## Calculated maximum atomic spin moment, defect formation energy and maximum gap near the Fermi level of magnesium vacancies

The maximum atomic spin moment, defect formation energy and maximum gap near the Fermi level of 11 magnesium vacancies were calculated with PBEsol in VASP, and the results are collected in the following table.

```
crystal    crystal structure                                      defect  max. spin moment of an atom (μB)  defect formation energy (eV)  max. gap near the Fermi level (eV)
MgAlInO4                 R3m                Mg vacancy, cell of 27 atoms                              0.33                         9.125                               2.306
Mg4ZnCdO6                 Cm  Mg vacancy (site 1 of 4), cell of 35 atoms                              0.30                         8.478                               1.847
Mg2TiGeO6                 R3  Mg vacancy (site 2 of 2), cell of 39 atoms                              0.29                         8.973                               3.059
MgSiN2                Pna2_1                Mg vacancy, cell of 31 atoms                              0.28                         6.371                               3.521
Mg8SeS7                 P3m1  Mg vacancy (site 8 of 8), cell of 47 atoms                              0.27                         6.263                               2.762
Mg2SiGeO6                 R3  Mg vacancy (site 2 of 2), cell of 39 atoms                              0.24                         8.745                               4.458
Mg3ZnO4                 R-3m  Mg vacancy (site 1 of 2), cell of 31 atoms                              0.24                         7.849                               3.192
Mg6ZnO7                 C2/m  Mg vacancy (site 2 of 3), cell of 41 atoms                              0.19                         8.072                               3.758
MgZnO2                  R-3m                Mg vacancy, cell of 27 atoms                              0.15                         7.233                               2.672
MgI2                       –         Mg vacancy, sheet, cell of 35 atoms                              0.14                         1.260                               3.469
Mg3CdO4                Pm-3m                Mg vacancy, cell of 31 atoms                              0.00                         5.656                               1.642
```

The defect formation energy ranges from 1.260 eV for the Mg vacancy in MgI2 to 9.125 eV for the Mg vacancy in MgAlInO4. A higher defect formation energy is, for most entries, accompanied by a larger maximum atomic spin moment.

The trend does not hold for the Mg vacancy in Mg6ZnO7 and the Mg vacancy in MgSiN2. Although the defect formation energy of the Mg vacancy in Mg6ZnO7, 8.072 eV, is higher than that of the Mg vacancy in MgSiN2, 6.371 eV, the maximum atomic spin moment of the Mg vacancy in Mg6ZnO7 (0.19 μB) is smaller than that of the Mg vacancy in MgSiN2 (0.28 μB). The mean defect formation energy is 8.016 eV for the 8 crystals that contain oxygen and 4.631 eV for all other crystals in the table.

Only neutral defects are treated, and their energies assume that atoms are exchanged with the pure elements.